This table covers 11 point defects in crystals that contain carbon. For each it gives outward shift of the neighbours, maximum shift of a host atom and gap between filled and empty levels, as calculated with PBE using GPAW.

| crystal | crystal structure | defect | mean outward shift of neighbours (Å) | max. shift of a host atom (Å) | gap between filled and empty levels (eV) |
|---|---|---|---|---|---|
| KCaCO3F | P-6m2 | O vacancy, cell of 27 atoms | -0.2 | 0.2 | 3.26 |
| GeC | P6_3mc | C-on-Ge antisite (site 1 of 3), cell of 36 atoms | -0.3 | 0.3 | 1.87 |
| TiSiC2 | P3m1 | C-on-Si antisite (site 2 of 2), cell of 32 atoms | -0.2 | 0.2 | 0.84 |
| Si5SnC6 | P3m1 | C-on-Si antisite (site 3 of 5), cell of 48 atoms | -0.2 | 0.2 | 0.81 |
| Si2SnC3 | P3m1 | C-on-Si antisite (site 2 of 2), cell of 24 atoms | -0.2 | 0.2 | 0.63 |
| SiC | P6_3mc | Si vacancy (site 2 of 2), cell of 31 atoms | 0.3 | 0.3 | 0.36 |
| SiGe2C3 | Cm | C vacancy (site 1 of 3), cell of 35 atoms | 0.2 | 0.3 | 0.00 |
| Si7Ge2C3 | Cm | C vacancy (site 2 of 3), cell of 35 atoms | -0.1 | 0.5 | 0.00 |
| Al4C3 | C2/m | C vacancy (6-fold site), +1.2% biaxial strain in the (11-20) plane, cell of 27 atoms | 0.0 | 0.0 | 0.00 |
| SiC4 | R3m | C vacancy (site 1 of 8), cell of 39 atoms | 0.2 | 0.3 | 0.00 |
| Ga2CS | P3m1 | Ga vacancy (3-fold site), +2% biaxial strain in the (0001) plane, cell of 35 atoms | 0.4 | 0.4 | 0.00 |

Of these crystals, the Ga vacancy in Ga2CS has the largest outward shift of the neighbours, at 0.4 Å. The C-on-Ge antisite in GeC has the smallest outward shift of the neighbours, at -0.3 Å. In general, the larger the outward shift of the neighbours, the smaller the gap between filled and empty levels. Compare the Si vacancy in SiC and the C vacancy in Si7Ge2C3. The outward shift of the neighbours is larger for the Si vacancy in SiC (0.3 Å) than for the C vacancy in Si7Ge2C3 (-0.1 Å). The gap between filled and empty levels is larger for the Si vacancy in SiC (0.36 eV) than for the C vacancy in Si7Ge2C3 (0.00 eV).